Computed Fermi velocity, density of states near the Fermi level, formation energy and volume per atom for crystals of space group R3m that contain sulfur

The table lists the Fermi velocity, density of states near the Fermi level, formation energy and volume per atom of 10 crystals of space group R3m that contain sulfur, all calculated with PBEsol in VASP 6.6.1.

| crystal | mean Fermi velocity (×10⁵ m/s) | DOS within 0.2 eV of the Fermi level (states/eV per atom) | formation energy (eV/atom) | volume per atom (Å³) |
|---|---|---|---|---|
| NbGaCS | 4.2 | 0.193 | −0.3323 | 13.385 |
| ScNbCS | 3.2 | 0.307 | −1.1491 | 13.945 |
| YNbCS | 3.4 | 0.273 | −1.0795 | 15.396 |
| NiGeTeS | 6.5 | 0.621 | −0.1273 | 18.005 |
| CuPS2 | 2.7 | 0.245 | −0.0626 | 18.092 |
| CuGeTeS | 7.0 | 0.400 | −0.0947 | 18.933 |
| PtGeTeS | 8.4 | 0.504 | −0.1041 | 19.594 |
| CuBiS2 | 4.5 | 0.485 | −0.1249 | 22.451 |
| InAgTeS | 5.3 | 0.376 | −0.2313 | 22.560 |
| PtPbTeS | 7.0 | 0.401 | −0.2454 | 23.583 |

The highest density of states near the Fermi level in the table belongs to NiGeTeS (0.621 states/eV per atom), the lowest to NbGaCS (0.193 states/eV per atom). The density of states near the Fermi level and the Fermi velocity tend to rise together: crystals with a higher density of states near the Fermi level mostly show a higher Fermi velocity. The tendency does not hold for ScNbCS and NbGaCS. Of the two, ScNbCS has the higher density of states near the Fermi level (0.307 states/eV per atom against 0.193 states/eV per atom), while its Fermi velocity is lower: 3.2 ×10⁵ m/s against 4.2 ×10⁵ m/s.